## Calculated effective hole mass and minimum direct gap of crystals that contain aluminium

The table lists 16 crystals that contain aluminium together with their effective hole mass and minimum direct gap. All values were calculated with PBE in VASP 6.6.1.

```
crystal           hole mass (mₑ)  minimum direct gap (eV)
TaAlO4 (Pbcn)              1.533                    3.345
YAlGa4N6 (Cm)              1.506                    2.111
Al2BAsN4 (Pm)              1.287                    2.357
YScAlN3 (P2_1)             1.207                    2.312
YAl2Ga3N6 (Cm)             1.196                    2.171
ScAl2BN4 (P3m1)            1.025                    2.364
TaAl3O7 (Cmmm)             0.935                    1.507
Al4GaBN6 (P3m1)            0.726                    3.422
Al2Ga3In3N8 (Cm)           0.396                    0.753
Al6SbAs4P (R3)             0.317                    1.450
Al3B3AsP5 (Pmm2)           0.307                    0.652
Al5As2P3 (Imm2)            0.301                    1.503
Al6SbAs5 (P3m1)            0.275                    0.648
Al5As4P (I-4m2)            0.251                    1.592
AlGaIn2P4 (P3m1)           0.230                    0.675
Al3Ga4As7 (R3m)            0.128                    0.600
```

A tendency appears when we sort by the minimum direct gap. As the minimum direct gap becomes larger, the effective hole mass mostly becomes larger. An exception to the trend: Al4GaBN6 has a larger minimum direct gap than YAlGa4N6 (3.422 eV against 2.111 eV), but a smaller effective hole mass (0.726 mₑ against 1.506 mₑ). Likewise, Al5As4P does not follow the tendency when set beside Al2Ga3In3N8. Its minimum direct gap of 1.592 eV is larger than the 0.753 eV of Al2Ga3In3N8. Its effective hole mass of 0.251 mₑ is nevertheless smaller than the 0.396 mₑ of Al2Ga3In3N8. Split the table into two groups. The 7 crystals that contain nitrogen have a mean minimum direct gap of 2.213 eV. The others have a mean of 1.330 eV. The minimum direct gap ranges from 0.600 eV for Al3Ga4As7 to 3.422 eV for Al4GaBN6. So Al4GaBN6 has the largest value, and Al3Ga4As7 has the smallest. Take TaAl3O7 (minimum direct gap 1.507 eV) and Al5As2P3 (minimum direct gap 1.503 eV). These values are close. The effective hole masses, 0.935 mₑ and 0.301 mₑ, are not.

Not every crystal in this list may be possible to make. Calculations of this kind do not answer that question. Some exist only on paper.